The table holds density of states near the Fermi level and mean nearest-neighbour distance for 12 crystals that contain gold. The values come from PBE calculations run in GPAW. Unlike the other columns, the mean atomic mass needs no calculation beyond the formula.

```
crystal               mean atomic mass (u)  DOS within 0.2 eV of the Fermi level (states/eV per atom)  mean nearest-neighbour distance (Å)
AuPd (R-3m)                         151.69                                                       0.65                                 2.86
Ag3Au3Sn2 (R3m)                     143.99                                                       0.22                                 2.91
GaAuTe2 (P4/nmm)                    130.47                                                       0.42                                 2.89
GaAuTe2 (R-3m)                      130.47                                                       0.52                                 2.92
CuAuSn8 (C222)                      121.02                                                       0.44                                 2.82
Cd4CuAuSn4 (C2)                     118.50                                                       0.45                                 2.76
Zn2AuPd (Heusler)                   108.54                                                       0.32                                 2.71
YAlAu (half-Heusler)                104.29                                                       1.44                                 2.86
GaNiCuAu (F-43m)                     97.23                                                       0.46                                 2.63
Zn2AuGe2 (Ccc2)                      94.60                                                       0.35                                 2.64
MnAuP (P-62m)                        94.29                                                       0.81                                 2.47
Cs2AuF4 (I4/mmm)                     76.97                                                       0.41                                 2.46
```

- Where the mean nearest-neighbour distance is larger, the mean atomic mass is mostly higher too.
- GaAuTe2 (R-3m) and AuPd do not fit. The mean nearest-neighbour distance is larger for GaAuTe2 (R-3m) (2.92 Å against 2.86 Å), while the mean atomic mass of GaAuTe2 (R-3m) is lower (130.47 u against 151.69 u).
- Mean nearest-neighbour distance ranges from 2.46 Å for Cs2AuF4 to 2.92 Å for GaAuTe2 (R-3m).